Here are 8 films with (11-20) faces that contain sulfur with their minimum direct gap, electron affinity and mean nearest-neighbour distance. These values come from PBEsol calculations run in VASP.

```
crystal             crystal structure   film  minimum direct gap (eV)  electron affinity (eV)  mean nearest-neighbour distance (Å)
Pb5Se2S3(11-20)                  R-3m  8.5 Å                     1.20                     3.5                                 2.76
BaAg2S2(11-20)                  P-3m1  4.3 Å                     1.30                     2.6                                 2.55
Cd2Pb3Te2S3(11-20)                R3m  4.2 Å                     1.77                     3.3                                 2.66
LuCuS2(11-20)                    P3m1  7.6 Å                     1.79                     3.0                                 2.32
Mg3HgTe3S(11-20)                 P3m1  6.7 Å                     1.89                     3.6                                 2.62
Y2SO2(11-20)                    P-3m1  5.6 Å                     2.14                     2.1                                 2.29
Sr2SO(11-20)                     R-3m  3.9 Å                     2.42                     1.9                                 2.43
MgZnS2(11-20)                     R3m  5.8 Å                     2.79                     3.3                                 2.30
```

There is a general tendency for the minimum direct gap to be smaller when the mean nearest-neighbour distance is larger, but it is a tendency, not a strict rule. For Cd2Pb3Te2S3(11-20) and BaAg2S2(11-20), the mean nearest-neighbour distance is 2.66 Å and 2.55 Å, and the minimum direct gap is 1.77 eV and 1.30 eV. Here the crystal with the larger mean nearest-neighbour distance has the larger minimum direct gap, against the tendency. If you sort by minimum direct gap, MgZnS2(11-20) comes out on top with 2.79 eV and Pb5Se2S3(11-20) at the bottom with 1.20 eV.